**Lattice parameter c, density, mean nearest-neighbour distance and band gap of crystals of space group I-42d that contain nitrogen**

The table below lists the lattice parameter c, density, mean nearest-neighbour distance and band gap of 6 crystals of space group I-42d that contain nitrogen, calculated with PBE in SIESTA.

```
crystal	c (Å)	density (g/cm³)	mean nearest-neighbour distance (Å)	band gap (eV)
Si2GeN4	6.713	4.18	1.78	2.987
LiPN2	7.275	2.83	1.78	3.686
NaPN2	7.052	3.05	1.86	4.497
MgSiN2	8.031	3.05	1.86	3.436
Zr2HfN4	7.562	6.22	2.07	1.476
ScInN2	10.032	5.03	2.14	1.899
```

- Of the crystals in the table, ScInN2 has the largest lattice parameter c (10.032 Å) and Si2GeN4 the smallest lattice parameter c (6.713 Å).
- If the crystals are compared in pairs, the one with the larger lattice parameter c usually also has the larger mean nearest-neighbour distance.
- LiPN2 and NaPN2 go against this tendency. The lattice parameter c is larger for LiPN2 (7.275 Å) than for NaPN2 (7.052 Å), whereas the mean nearest-neighbour distance of LiPN2, 1.78 Å, is smaller than that of NaPN2, 1.86 Å.